# Density, formation energy and volume per atom of crystals of space group C2/m

The density, formation energy and volume per atom in this table were calculated for 8 crystals of space group C2/m with PBEsol. The calculations were run in VASP. The mean atomic mass is included for comparison. It follows from the formula and was not calculated.

| crystal | density (g/cm³) | formation energy (eV/atom) | volume per atom (Å³) | mean atomic mass (u) |
|---|---|---|---|---|
| Ga3WMo2O12 | 6.766 | -2.03 | 10.593 | 43 |
| ZrRu3N4 | 9.363 | -0.13 | 9.987 | 56 |
| Pd3As2Se2 | 8.153 | -0.26 | 18.245 | 90 |
| TaAsO | 7.493 | -1.17 | 20.083 | 91 |
| Y2O3 | 5.564 | -3.67 | 13.477 | 45 |
| Pd3Pt2 | 16.049 | -0.03 | 14.681 | 142 |
| Lu2AlGaO6 | 8.347 | -3.08 | 10.795 | 54 |
| MoP2 | 6.108 | -0.61 | 14.308 | 53 |

Among these crystals, Pd3Pt2 has the highest density, at 16.049 g/cm³, and Y2O3 the lowest, at 5.564 g/cm³. Where the density is higher, the mean atomic mass is mostly higher as well.

For ZrRu3N4 (density 9.363 g/cm³, mean atomic mass 56 u) and TaAsO (density 7.493 g/cm³, mean atomic mass 91 u), the tendency fails: the higher density belongs to ZrRu3N4, yet its mean atomic mass is lower. The lower density of TaAsO compared with ZrRu3N4 comes from its volume per atom, 20.083 Å³ against 9.987 Å³. This outweighs the heavier atoms of TaAsO, since density is simply mean atomic mass over volume per atom.